## Computed electron affinity, mean nearest-neighbour distance and band gap of films that contain boron

The following data cover 9 films that contain boron. For each, the table gives the electron affinity, mean nearest-neighbour distance and band gap, calculated with PBEsol in VASP.

```
crystal         crystal structure                    film  electron affinity (eV)  mean nearest-neighbour distance (Å)  band gap (eV)
BC2N(110)                  P222_1                   7.7 Å                   4.690                                1.441           0.64
NaBF4(100)                   Cmcm                   6.8 Å                   1.530                                1.557           7.86
LaBO3(010)                      –   8 Å, O at the surface                   2.787                                1.568           3.54
BP(110)               zinc blende                   9.6 Å                   5.167                                1.924           0.40
LiBO2(010)                 P2_1/c                   8.7 Å                   1.156                                1.490           5.26
B3P2N(110)                      –  10 Å, N at the surface                   4.278                                1.766           0.64
In2BSb3(100)                 Imm2                   4.2 Å                   3.941                                2.412           0.82
Al2BAs3(010)                 Imm2                  17.1 Å                   4.199                                2.221           0.42
AlInB2Sb4(010)                 Cm                   4.0 Å                   4.159                                2.330           0.95
```

Among these crystals the band gap is largest for NaBF4(100) and smallest for BP(110), with values of 7.86 eV and 0.40 eV. Broadly, the electron affinity moves against the band gap: a larger band gap mostly goes with a smaller electron affinity. Compare BC2N(110) with Al2BAs3(010): the band gap of BC2N(110) is larger (0.64 eV against 0.42 eV), while its electron affinity is larger (4.690 eV against 4.199 eV). This runs against the tendency.